### Crystals of space group I4/mmm: calculated density and volume per atom

The entries of the following table give the density and volume per atom of 14 crystals of space group I4/mmm, as computed with PBE in the unnamed code. The mean atomic mass given in the table is not a calculated result but follows directly from the chemical formula.

| crystal | mean atomic mass (u) | density (g/cm³) | volume per atom (Å³) |
|---|---|---|---|
| Al2Ru | 52 | 6.12 | 14.01 |
| BP2 | 24 | 2.84 | 14.19 |
| LiB4O2 | 12 | 2.21 | 8.83 |
| Sb3O | 95 | 7.09 | 22.31 |
| Rh2Ru | 102 | 10.23 | 16.60 |
| InCd2 | 113 | 7.52 | 25.01 |
| Cd3TeSe2 | 104 | 5.32 | 32.40 |
| Y3S | 75 | 4.74 | 26.20 |
| Hg2Si | 143 | 10.62 | 22.37 |
| CdC2 | 45 | 4.24 | 17.82 |
| Zr2Pb2O3 | 92 | 8.70 | 17.59 |
| Cr | 52 | 7.30 | 11.82 |
| Hf2TaN4 | 85 | 11.19 | 12.59 |
| Ge2Sb | 89 | 6.75 | 21.91 |

Among all entries, the highest density is found for Hf2TaN4 and the lowest density for LiB4O2, with values of 11.19 g/cm³ and 2.21 g/cm³ respectively. In these crystals, a higher density generally goes along with a higher mean atomic mass. The trend does not hold for every pair. For Hf2TaN4 the density is 11.19 g/cm³, higher than the 5.32 g/cm³ of Cd3TeSe2, but the mean atomic mass of Hf2TaN4 is 85 u, which is lower than the 104 u found for Cd3TeSe2. The lower density of Cd3TeSe2 compared with Hf2TaN4 comes from the larger room its atoms take up, with a volume per atom of 32.40 Å³ against 12.59 Å³. This outweighs the higher mean atomic mass of Cd3TeSe2, since density is mean atomic mass divided by volume per atom.